What follows are the calculated mean nearest-neighbour distance and formation energy of 11 crystals of space group R-3m. The method was SevenNet-0, and the program was SevenNet.

| crystal | mean nearest-neighbour distance (Å) | formation energy (eV/atom) |
|---|---|---|
| Sr2TeO | 2.883 | -2.0196 |
| WMo | 2.768 | 0.1012 |
| NaCrS2 | 2.542 | -0.9577 |
| VCo2Ni | 2.426 | -0.1955 |
| Mn5Al2 | 2.424 | -0.1332 |
| Rb2Sn2O3 | 2.381 | -1.4593 |
| Hf5CN4 | 2.265 | -1.6557 |
| Zr3NbO8 | 2.198 | -3.0589 |
| TlAgO2 | 2.157 | -0.5185 |
| Ti3Nb2N5 | 2.156 | -1.4531 |
| WB2 | 1.943 | -0.4345 |

- There is no clear link between the formation energy and the mean nearest-neighbour distance in these crystals.
- The mean formation energy comes to -1.7641 eV/atom for the 4 crystals that contain oxygen. It comes to -0.6755 eV/atom for all the others.
- At the top of the formation energy scale sits WMo, with 0.1012 eV/atom. At the bottom sits Zr3NbO8, with -3.0589 eV/atom.